Density and volume per atom of crystals of space group Pmm2

Below are 12 crystals of space group Pmm2. For each, density and volume per atom were computed with PBEsol in VASP.

| crystal | density (g/cm³) | volume per atom (Å³) |
|---|---|---|
| In2AsP | 5.2 | 26.8 |
| GaCuTeS | 5.4 | 22.3 |
| TaBe2SbAs4 | 5.9 | 21.7 |
| NbSn2BiO6 | 6.5 | 16.3 |
| In4AsN3 | 6.6 | 18.0 |
| ZrHfSiGeS2 | 7.2 | 16.7 |
| TiTa2MoSi4 | 8.5 | 15.1 |
| TiSnPb2O6 | 8.5 | 13.2 |
| FeCoNi6 | 9.2 | 10.5 |
| Fe2Co2Ni3Pd | 9.5 | 11.2 |
| Ni3CuAg2Sn2 | 9.9 | 14.5 |
| Ag12Sn3Sb | 10.1 | 18.3 |

The volume per atom of In2AsP is the largest here, at 26.8 Å³. That of FeCoNi6 is the smallest, at 10.5 Å³. Crystals with a higher density tend to have a smaller volume per atom.

Exceptions exist. Take Ag12Sn3Sb: its density, 10.1 g/cm³, is higher than that of TiSnPb2O6, 8.5 g/cm³. Yet its volume per atom, 18.3 Å³, is larger than that of TiSnPb2O6, 13.2 Å³. Why is Ag12Sn3Sb the denser one? Its atoms are heavier on average, 111 u against 68 u for TiSnPb2O6. That outweighs the larger volume per atom of Ag12Sn3Sb, since density is mass over volume. The mean volume per atom is 22.2 Å³ for the 3 crystals that contain arsenic, and 15.3 Å³ for the rest.